**Results for films with (110) faces: work function and density of states near the Fermi level**

The work function and density of states near the Fermi level shown here for 13 films with (110) faces come from PBE calculations run in GPAW. The crystal structures had been relaxed with PBEsol before these calculations.

```
crystal        crystal structure                     film  work function (eV)  DOS within 0.2 eV of the Fermi level (states/eV per atom)
Al2CuAg(110)                P4mm                    7.9 Å                4.35                                                      0.382
Ti2CN(110)                P4/mmm                    8.5 Å                3.45                                                      0.262
InN(110)               rock salt                   11.5 Å                4.41                                                      0.170
In6Sn(110)                  C2/m                    9.7 Å                3.88                                                      0.414
Zr2CuPt(110)                   –   9 Å, Cu at the surface                3.71                                                      1.006
CuSn4(110)                  Ccce                    8.3 Å                3.96                                                      0.400
TiVC2(110)                P4/mmm                    8.4 Å                4.09                                                      0.328
PbBi(110)                      –  12 Å, Pb at the surface                3.63                                                      0.601
Zr3Hf2C5(110)                  –   8 Å, Hf at the surface                3.69                                                      0.477
TiAuPt2(110)                   –   8 Å, Ti at the surface                4.83                                                      0.857
MoB4(110)                   Immm                    5.1 Å                4.93                                                      0.392
ScCoSn(110)                 Fmmm                    6.8 Å                3.55                                                      0.862
Au7Pt2(110)                    –  13 Å, Pt at the surface                5.13                                                      0.593
```

No clear relation between work function and density of states near the Fermi level can be seen in this table. Work function averages 4.56 eV among the 3 crystals that contain platinum and 3.99 eV among the others.